**Volume per atom and maximum zone-centre phonon frequency without LO shift of crystals that contain palladium**

The table lists volume per atom and maximum zone-centre phonon frequency without LO shift for 8 crystals that contain palladium, calculated with PBEsol in VASP.

```
crystal,volume per atom (Å³),"max. phonon at Γ, no LO shift (cm⁻¹)"
Be5Pd (F-43m),8.784,871.1
MnAlPd2 (Heusler),14.132,264.6
PdB (Pnma),10.180,763.4
CuAgPdSb (F-43m),16.356,147.7
BaPd (Cmcm),28.868,126.5
AlAg2Pd (F-43m),15.468,216.1
ThPdSn (half-Heusler),25.204,140.4
NiPdSi (P3m1),12.596,368.7
```

BaPd has the largest volume per atom in the table, 28.868 Å³, and Be5Pd the smallest, 8.784 Å³. Each step up in volume per atom is a step down in maximum zone-centre phonon frequency without LO shift, for every crystal in the table.